For 8 crystals of space group Fm-3m that contain oxygen, the table lists band gap and effective electron mass as calculated at the mBJ level in VASP 6.6.1. Structural relaxation was done separately, with r2SCAN, before these runs.

| crystal | band gap (eV) | electron mass (mₑ) |
|---|---|---|
| Ba3WO6 | 3.77 | 0.9 |
| Ba2ZrTiO6 | 3.26 | 0.8 |
| Ba2VInO6 | 2.52 | 3.1 |
| Ba2ZrHfO6 | 4.49 | 0.6 |
| Ca2ZrHfO6 | 4.62 | 0.6 |
| Sr2ZrHfO6 | 4.71 | 0.6 |
| Ba2NiWO6 | 3.46 | 2.6 |
| Sr3WO6 | 3.96 | 1.1 |

On the whole, the band gap falls as the effective electron mass rises, though not for every pair. Sr3WO6 and Ba2ZrTiO6 go against this: Sr3WO6 has the larger effective electron mass of the two (1.1 mₑ against 0.8 mₑ), yet its band gap is larger (3.96 eV against 3.26 eV). In the series Ca2ZrHfO6 4.62 eV, Sr2ZrHfO6 4.71 eV, Ba2ZrHfO6 4.49 eV, the band gap goes up at some steps and down at others.